# Surface energy and mean nearest-neighbour distance: films that contain molybdenum

Below are 10 films that contain molybdenum, each with its surface energy and mean nearest-neighbour distance as calculated with PET-MAD-S 1.6 in UPET.

| crystal | crystal structure | film | surface energy (J/m²) | mean nearest-neighbour distance (Å) |
|---|---|---|---|---|
| LiMoO2(11-20) | R-3m | 4.1 Å | 1.849 | 1.994 |
| WMoC(001) | P2_1/c | 6.0 Å | 3.288 | 2.066 |
| TaMoN(101) | P4/nmm | 5.7 Å | 3.420 | 2.093 |
| MoC(11-20) | WC type | 7.3 Å | 3.496 | 2.103 |
| NbMoAs2(010) | P2_1/m | 3.5 Å | 1.272 | 2.499 |
| WMoSi4(100) | P4/nmm | 8.1 Å | 2.868 | 2.546 |
| WMoSi3Ge(110) | P4mm | 6.8 Å | 2.032 | 2.548 |
| WMoSi2Ge2(010) | Cmmm | 12.1 Å | 1.583 | 2.576 |
| AlMo3(010) | Immm | 4.4 Å | 2.573 | 2.586 |
| WMo4(010) | Fmmm | 6.7 Å | 3.113 | 2.672 |

Knowing the surface energy of a crystal in this table tells us little about its mean nearest-neighbour distance. The mean nearest-neighbour distance ranges from 1.994 Å for LiMoO2(11-20) up to 2.672 Å for WMo4(010).